For 18 films with (100) faces, the table gives the work function and density of states near the Fermi level. The calculations used WC as implemented in SIESTA. All structures were first relaxed with PBE.

| crystal | crystal structure | film | work function (eV) | DOS within 0.2 eV of the Fermi level (states/eV per atom) |
|---|---|---|---|---|
| ZrGa3(100) | I4/mmm | 8.0 Å | 4.00 | 0.353 |
| MnGeSn(100) | P4/nmm | 8.6 Å | 4.36 | 0.681 |
| CuSeS(100) | Pca2_1 | 9.0 Å | 5.25 | 0.659 |
| NaYBi(100) | I4/mmm | 6.7 Å | 2.74 | 0.739 |
| NiPtSiGe(100) | Pmn2_1 | 5.4 Å | 4.56 | 0.570 |
| NbMo2(100) | Fmmm | 4.8 Å | 3.23 | 1.313 |
| Nb2AsP(100) | Imm2 | 6.8 Å | 4.36 | 0.658 |
| Pd3Pt2(100) | C2/m | 8.1 Å | 5.27 | 2.061 |
| Ti3Si2C(100) | – | 10 Å, C at the surface | 2.34 | 0.443 |
| SrPd2As2(100) | P4/nmm | 9.0 Å | 3.80 | 0.544 |
| TiVSi3Ge(100) | C2 | 4.2 Å | 4.40 | 0.599 |
| TiNi4W(100) | C2/m | 15.7 Å | 4.33 | 0.856 |
| Ti2N(100) | rutile | 5.0 Å | 2.59 | 1.508 |
| TaReSi4(100) | C2/m | 11.9 Å | 5.01 | 0.443 |
| TaNbN2(100) | Imm2 | 4.4 Å | 3.67 | 0.898 |
| ZrTiSi2(100) | Pmn2_1 | 7.5 Å | 3.53 | 0.594 |
| LaScSi(100) | I4/mmm | 6.5 Å | 2.55 | 1.489 |
| LaPd2As2(100) | I4/mmm | 4.3 Å | 4.59 | 0.543 |

The highest density of states near the Fermi level in the table is that of Pd3Pt2(100), 2.061 states/eV per atom. The lowest is that of ZrGa3(100), 0.353 states/eV per atom. The density of states near the Fermi level and the work function show no clear relation in this table.